**Values of volume per atom, band gap and density of states near the Fermi level calculated for crystals that contain chlorine**

The volume per atom, band gap and density of states near the Fermi level reported here for 8 crystals that contain chlorine are calculated values. They were obtained with VASP, using PBEsol. The mean atomic mass is given for reference and is derived from the chemical formula alone.

```
crystal     structure  volume per atom (Å³)  band gap (eV)  DOS within 0.2 eV of the Fermi level (states/eV per atom)  mean atomic mass (u)
AuCl        rock salt                20.093           0.00                                                       0.33                116.21
Ni3NCl3         Pm-3m                13.069           0.00                                                       0.69                 42.35
Cs2TlAgCl6     P4/mmm                29.030           0.00                                                       0.13                 79.08
NaCuICl        P4/mmm                23.024           0.00                                                       0.12                 62.22
LuScPCl           R3m                19.686           0.00                                                       0.40                 71.59
Cs2InTlCl6     P4/mmm                32.267           0.00                                                       0.16                 79.77
NaAuCl2          Amm2                21.453           0.00                                                       0.09                 72.72
SrTaP2Cl         Ima2                22.753           0.00                                                       0.19                 73.19
```

The volume per atom ranges from 13.069 Å³ for Ni3NCl3 to 32.267 Å³ for Cs2InTlCl6. The densities of states near the Fermi level and volumes per atom in the table are broadly anticorrelated: crystals with a higher density of states near the Fermi level mostly show a smaller volume per atom. This trend is not followed by Cs2InTlCl6 and NaAuCl2. For Cs2InTlCl6, the density of states near the Fermi level is 0.16 states/eV per atom and the volume per atom is 32.267 Å³, while for NaAuCl2 they are 0.09 states/eV per atom and 21.453 Å³. Thus the density of states near the Fermi level of Cs2InTlCl6 is higher, but its volume per atom is larger.